Summary of Drude plasma energy and Fermi velocity for crystals of two elements

The table lists the Drude plasma energy and Fermi velocity of 13 crystals of two elements, calculated with r2SCAN in the unnamed code.

| crystal | structure | Drude plasma energy (eV) | mean Fermi velocity (×10⁵ m/s) |
|---|---|---|---|
| AuSn2 | fluorite | 7.791 | 10.207 |
| VP | NiAs type | 3.112 | 2.384 |
| Cu2W | P6/mmm | 4.583 | 2.852 |
| Sn2O | CdI2 type | 7.815 | 10.169 |
| Ti2Pd | I4/mmm | 4.568 | 4.448 |
| In2Ag | antifluorite | 8.139 | 13.039 |
| WGe2 | I4/mmm | 2.843 | 4.724 |
| YSi2 | I4/mmm | 5.507 | 8.415 |
| AlRu | WC type | 7.377 | 7.095 |
| AgW3 | Cmmm | 6.034 | 5.388 |
| CsN2 | I4/mmm | 3.387 | 3.714 |
| YMg3 | Fm-3m | 4.697 | 6.820 |
| ScCu3 | I4/mmm | 5.043 | 5.423 |

On the whole, the Drude plasma energy is higher where the Fermi velocity is higher, although the tendency is not strict. An exception is seen for WGe2 and Cu2W: WGe2 has the higher Fermi velocity of the two (4.724 ×10⁵ m/s against 2.852 ×10⁵ m/s), yet its Drude plasma energy is lower (2.843 eV against 4.583 eV). A further exception is found for YMg3 and AgW3: YMg3 has the higher Fermi velocity (6.820 ×10⁵ m/s against 5.388 ×10⁵ m/s), yet its Drude plasma energy is lower (4.697 eV against 6.034 eV).